# Results for films that contain antimony: mean nearest-neighbour distance and surface energy

Below are mean nearest-neighbour distance and surface energy for 7 films that contain antimony. All numbers come from our own PET-OMat-S calculations in UPET 0.3.1.

```
crystal	crystal structure	film	mean nearest-neighbour distance (Å)	surface energy (J/m²)
LaSb(001)	rock salt	16.4 Å	3.2334	0.5
InSb(11-20)	wurtzite	7.0 Å	2.8609	0.3
Y2Pt2BiSb(11-20)	R3m	9.4 Å	2.7877	1.0
GeSnSb2(110)	I-42d	5.7 Å	2.7495	0.1
Li2AgSb(100)	Cmcm	4.0 Å	2.6614	0.4
NiSbS(001)	P2_13	8.8 Å	2.3704	0.4
Al4SbAsP2(11-20)	R3m	4.1 Å	2.3699	0.5
```

For this set, knowing the surface energy tells us little about the mean nearest-neighbour distance.